# Volume per atom and band gap of crystals of space group R3

Calculations with PBE in VASP give the volume per atom and band gap of the 15 crystals of space group R3 listed here.

```
crystal     volume per atom (Å³)  band gap (eV)
LuY3O6                     14.46            4.4
Li2HfMoO6                  10.89            2.5
Al2In2S3O3                 15.03            0.0
Sc3Al2GaN6                 12.79            2.7
Li2HfWO6                   10.91            3.1
Ca3SiGe5                   23.31            0.0
Al3Pd4Si                   14.57            0.0
HfNi2SnO6                  11.48            1.3
Ni2CuTeO6                  10.79            0.0
Al3GaSe6                   21.36            0.4
VMnCrAlO6                   9.88            0.0
Sc2AlGaSe6                 23.80            0.9
TaNbMoP3                   15.48            0.0
La2ScInO6                  14.29            3.9
KNaBi2O6                   16.68            1.1
```

The band gap does not follow the volume per atom in any clear way for these crystals. The volume per atom ranges from 9.88 Å³ for VMnCrAlO6 to 23.80 Å³ for Sc2AlGaSe6. As PBE usually overestimates volumes a little, the densities here are likely slightly lower than measured.